The minimum optical phonon frequency, elastic constant C44 and elastic constant C12 shown here were obtained from SevenNet-l3i5 calculations in SevenNet for 13 crystals of four elements.

| crystal | structure | min. optical phonon at Γ (cm⁻¹) | C44 (GPa) | C12 (GPa) |
|---|---|---|---|---|
| Fe2RuSbO6 | R3 | 130.75 | 68.26 | 188.55 |
| TiTaVC3 | P3m1 | 121.88 | 191.44 | 178.77 |
| TiCoAuMo | P4mm | 95.31 | 64.46 | 158.08 |
| TaMoAsC | P3m1 | 94.30 | 75.61 | 149.62 |
| Hf2V2SiGe | P4mm | 85.72 | 62.45 | 166.16 |
| MnFeNi9Pt | P4mm | 84.68 | 106.73 | 171.84 |
| LuFe6Si3Ge3 | P-6m2 | 84.12 | 58.67 | 126.97 |
| Mg2GaInO5 | P6_3/mmc | 45.05 | 49.96 | 108.17 |
| Sr6SiGeO2 | P4/mmm | 41.44 | 21.43 | 21.09 |
| Mg2Cu2SeS3 | P3m1 | 41.41 | 11.77 | 50.38 |
| Ge2SnTeSe2 | P-3m1 | −75.77 | 45.60 | 26.46 |
| Sr2CdReO6 | Fm-3m | −173.84 | 5.01 | 86.34 |
| Gd2TiAlO6 | P4/mmm | −223.96 | 73.14 | 158.64 |

At the top end, the elastic constant C44 of TiTaVC3 was 191.44 GPa. At the bottom end was Sr2CdReO6, with an elastic constant C44 of 5.01 GPa. When the crystals were compared, those with a higher elastic constant C44 mostly also had a higher elastic constant C12. This did not hold for TaMoAsC and Hf2V2SiGe. The elastic constant C44 of TaMoAsC was higher, 75.61 GPa against 62.45 GPa, yet its elastic constant C12 was lower, 149.62 GPa against 166.16 GPa. Splitting the table into the 3 crystals that contain titanium and the rest gave a mean elastic constant C44 of 109.68 GPa for the first group and 50.55 GPa for the second. When the phonon calculation gave an imaginary frequency, we wrote it in the table as a negative value. This indicated that the structure was not stable in the form we used. The calculations did not establish whether all of the crystals can be synthesised, and some of them are known only on paper.